## Computed defect formation energy and maximum gap near the Fermi level for point defects in crystals that contain antimony

Below are the calculated defect formation energy and maximum gap near the Fermi level of 9 point defects in crystals that contain antimony. All values come from rev-vdW-DF2 calculations in Quantum ESPRESSO 7.5.

| crystal | crystal structure | defect | defect formation energy (eV) | max. gap near the Fermi level (eV) |
|---|---|---|---|---|
| GeBiSbSe4 | R3m | Sb vacancy, cell of 27 atoms | 1.522 | 0.21 |
| GeBiSbS4 | R3m | Bi-on-Ge antisite, cell of 28 atoms | 0.030 | 0.21 |
| Ge2Sb2Te5 | P-3m1 | Sb-on-Te antisite (next to 3 Sb), cell of 36 atoms | 0.233 | 0.22 |
| GeBi2Sb2Te7 | P3m1 | Te vacancy (site 5 of 7), cell of 35 atoms | 1.950 | 0.25 |
| GeSb2Te4 | R3m | Ge-on-Sb antisite (site 1 of 2), cell of 28 atoms | 0.012 | 0.26 |
| GeSb2S4 | R3m | Ge-on-Sb antisite (site 2 of 2), cell of 28 atoms | -0.168 | 0.31 |
| GeSb2Te2Se2 | R3m | Sb vacancy (next to 3 Se and 3 Te), cell of 27 atoms | 1.336 | 0.34 |
| SnSb2Te4 | R-3m | Sb vacancy, cell of 27 atoms | 1.274 | 0.40 |
| GeSb2Se4 | – | Sb vacancy (site 2 of 2), sheet, cell of 27 atoms | 1.473 | 0.58 |

In this table, the defect formation energy and the maximum gap near the Fermi level show no clear relation. The mean defect formation energy is 1.444 eV for the 3 crystals that contain selenium and 0.555 eV for all others. The defect formation energy ranges from -0.168 eV for the Ge-on-Sb antisite in GeSb2S4 to 1.950 eV for the Te vacancy in GeBi2Sb2Te7.